## Debye temperature, volume per atom and Young's modulus computed for crystals that contain barium

The table below lists the Debye temperature, volume per atom and Young's modulus of 13 crystals that contain barium, calculated with PET-MAD-S 1.6 in UPET.

<table>
<tr><th>crystal</th><th>elastic Debye temperature (K)</th><th>volume per atom (Å³)</th><th>Young's modulus (GPa)</th></tr>
<tr><td>Ba3Al2Pb2 (Immm)</td><td>185.7</td><td>36.927</td><td>48.8</td></tr>
<tr><td>BaLiBi (P-6m2)</td><td>186.0</td><td>33.846</td><td>46.1</td></tr>
<tr><td>Ba2SrS3 (Immm)</td><td>283.2</td><td>31.263</td><td>73.5</td></tr>
<tr><td>Ba2SrPt3Sb3 (R32)</td><td>177.1</td><td>28.976</td><td>59.5</td></tr>
<tr><td>BaMo3Te3 (P6_3/m)</td><td>205.0</td><td>26.604</td><td>62.2</td></tr>
<tr><td>Ba4Cu4SbAsP2 (Imm2)</td><td>266.3</td><td>25.266</td><td>81.4</td></tr>
<tr><td>BaIn2AgIr (I4mm)</td><td>176.9</td><td>25.115</td><td>56.8</td></tr>
<tr><td>BaClF (P4/nmm)</td><td>243.3</td><td>23.453</td><td>51.8</td></tr>
<tr><td>Ba4H3Cl4F (I-42m)</td><td>248.4</td><td>23.304</td><td>49.5</td></tr>
<tr><td>BaRh2AsP (I4mm)</td><td>283.0</td><td>20.717</td><td>101.0</td></tr>
<tr><td>BaSrSi12 (Amm2)</td><td>457.7</td><td>19.563</td><td>116.8</td></tr>
<tr><td>BaCa2F6 (Immm)</td><td>371.6</td><td>15.490</td><td>80.5</td></tr>
<tr><td>Ba2SrSO6 (Fm-3m)</td><td>474.2</td><td>13.619</td><td>176.8</td></tr>
</table>

As a rule, though not without exception, a crystal with a higher Debye temperature also has a higher Young's modulus. The trend does not hold for every pair. BaLiBi has the higher Debye temperature (186.0 K against 176.9 K), yet its Young's modulus is lower than that of BaIn2AgIr (46.1 GPa against 56.8 GPa). The Debye temperature ranges from 176.9 K for BaIn2AgIr to 474.2 K for Ba2SrSO6.